The following table gives density and formation energy for 16 crystals that contain selenium. The values were obtained with PET-OMAD-S, as implemented in UPET.

```
crystal      structure  density (g/cm³)  formation energy (eV/atom)
Pb5Te2Se2S         R3m            8.262                       −0.46
Mg3ZnSe2S2      I4/mmm            4.062                       −1.13
Cd3TeSe2          Immm            7.206                       −0.39
Zn5Se2S3         I-4m2            4.723                       −0.76
Li4GaIn3Se8        R3m            4.467                       −0.77
TlAgSe2          I-42d            6.878                       −0.15
Pb2TeSe           R-3m            8.354                       −0.45
Cd4TeSe2S         P3m1            5.549                       −0.51
In2CuAsSe2       I-4m2            5.722                       −0.33
ZnCdHgSe3         Imm2            6.477                       −0.47
Y2MgSe4         spinel            4.481                       −1.70
GaInSe2         I4/mcm            5.778                       −0.47
Sn3TeSe2          Immm            6.365                       −0.38
Al2Se3            P6_1            3.991                       −0.81
ZrZnCu2Se4         I-4            5.537                       −0.59
Cu3BiSe4          C2/m            7.541                       −0.12
```

The density ranges from 3.991 g/cm³ for Al2Se3 to 8.354 g/cm³ for Pb2TeSe. In general, the density is higher where the formation energy is higher. The tendency fails for TlAgSe2 and Pb2TeSe. Although TlAgSe2 has the higher formation energy, −0.15 eV/atom against −0.45 eV/atom, its density of 6.878 g/cm³ is lower than the 8.354 g/cm³ of Pb2TeSe. Crystals that contain tellurium, 5 in this table, reach a mean density of 7.147 g/cm³. The remaining crystals have a mean of 5.423 g/cm³.

These calculations do not show whether all of these crystals can be made, and some exist only on paper.